Using the unnamed code with PBE, the mean nearest-neighbour distance, ionisation energy, electron affinity and surface energy were calculated for 19 films with (11-20) faces, and the table below gives the values.

| crystal | crystal structure | film | mean nearest-neighbour distance (Å) | ionisation energy (eV) | electron affinity (eV) | surface energy (J/m²) |
|---|---|---|---|---|---|---|
| WO3(11-20) | P6/mmm | 8.7 Å | 1.9216 | 6.9 | 6.2 | 1.3 |
| CsKPtBr3Cl3(11-20) | R3m | 15.0 Å | 2.6518 | 6.6 | 5.0 | 0.1 |
| Al2Ga3AsP4(11-20) | R3m | 5.9 Å | 2.3714 | 5.5 | 5.0 | 0.8 |
| InCuO2(11-20) | P3m1 | 5.2 Å | 1.9911 | 4.7 | 4.6 | 0.6 |
| Al2Ga2InSb5(11-20) | R3m | 6.7 Å | 2.7029 | 4.7 | 4.6 | 0.5 |
| GaInSb2(11-20) | R3m | 6.8 Å | 2.7335 | 4.6 | 4.4 | 0.4 |
| In2CS(11-20) | R3m | 5.8 Å | 2.2639 | 4.8 | 4.4 | 0.8 |
| In4CdAs4S(11-20) | R3m | 6.5 Å | 2.6151 | 5.0 | 4.3 | 0.4 |
| Al2Ga2Sb3As(11-20) | R3m | 8.7 Å | 2.6003 | 4.8 | 4.0 | 0.5 |
| Al3In2Sb5(11-20) | R3m | 9.0 Å | 2.7187 | 4.8 | 3.9 | 0.4 |
| Zn3Cd2Te2S3(11-20) | R3m | 8.4 Å | 2.4553 | 5.4 | 3.9 | 0.1 |
| Al2BiAs(11-20) | P3m1 | 10.7 Å | 2.5392 | 4.6 | 3.8 | 0.3 |
| Al2GaIn2P5(11-20) | R3m | 4.0 Å | 2.3545 | 5.7 | 3.7 | 0.5 |
| MgZnSeS(11-20) | P3m1 | 8.1 Å | 2.3832 | 6.2 | 3.6 | 0.3 |
| BN(11-20) | wurtzite | 7.7 Å | 1.4997 | 6.6 | 2.7 | 2.2 |
| NaLaSeO(11-20) | R3m | 8.0 Å | 2.3745 | 4.6 | 2.3 | 0.4 |
| CaIF(11-20) | P6_3/mmc | 5.5 Å | 2.4953 | 5.9 | 2.0 | 0.1 |
| Y2ScAlO6(11-20) | P-6m2 | 5.3 Å | 1.9745 | 4.9 | 1.9 | 1.1 |
| Cs4PBr(11-20) | R-3m | 9.4 Å | 3.4657 | 1.9 | 1.8 | 0.1 |

At one end of the range lies Cs4PBr(11-20), with a mean nearest-neighbour distance of 3.4657 Å. At the other lies BN(11-20), with 1.4997 Å. Where the mean nearest-neighbour distance is larger, the surface energy is mostly lower. An exception to the tendency is found in Al2Ga2InSb5(11-20) and MgZnSeS(11-20), where the mean nearest-neighbour distance is larger for Al2Ga2InSb5(11-20) (2.7029 Å versus 2.3832 Å) while the surface energy of Al2Ga2InSb5(11-20) is higher (0.5 J/m² versus 0.3 J/m²).